For 13 crystals of two elements, the density and volume per atom were calculated with PBE+D3(BJ), using the unnamed code, and the results are collected in the table. The mean atomic mass in the table is not a calculated result but follows directly from the formula.

| crystal | structure | mean atomic mass (u) | density (g/cm³) | volume per atom (Å³) |
|---|---|---|---|---|
| CuI | zinc blende | 95.2 | 5.94 | 26.6 |
| AlAs | zinc blende | 51.0 | 3.72 | 22.7 |
| HfO2 | P4_2/nmc | 70.2 | 10.42 | 11.2 |
| Rb2O | P-3m1 | 62.3 | 3.49 | 29.7 |
| LaS | rock salt | 85.5 | 5.76 | 24.6 |
| InAs | zinc blende | 94.9 | 5.52 | 28.5 |
| SnTe | rock salt | 123.2 | 6.52 | 31.4 |
| SnSe | zinc blende | 98.8 | 4.30 | 38.2 |
| TeO2 | P2_12_12_1 | 53.2 | 5.75 | 15.3 |
| TlBr | CsCl type | 142.1 | 7.49 | 31.5 |
| GaAs | zinc blende | 72.3 | 5.26 | 22.9 |
| TiAs | Cmmm | 61.4 | 6.47 | 15.8 |
| AlP | zinc blende | 29.0 | 2.38 | 20.3 |

The volume per atom spans from 11.2 Å³ for HfO2 to 38.2 Å³ for SnSe. As a rule, where the mean atomic mass is higher, the volume per atom is larger too. The mean atomic mass of HfO2 is higher than that of AlAs, 70.2 u compared with 51.0 u, and still its volume per atom is smaller: 11.2 Å³ for HfO2, 22.7 Å³ for AlAs. Rb2O and TiAs have nearly the same mean atomic mass, 62.3 u and 61.4 u, but clearly different volume per atom: 29.7 Å³ against 15.8 Å³. The volume per atom increases step by step in the series AlAs 22.7 Å³, GaAs 22.9 Å³, InAs 28.5 Å³, in which one element descends through its group.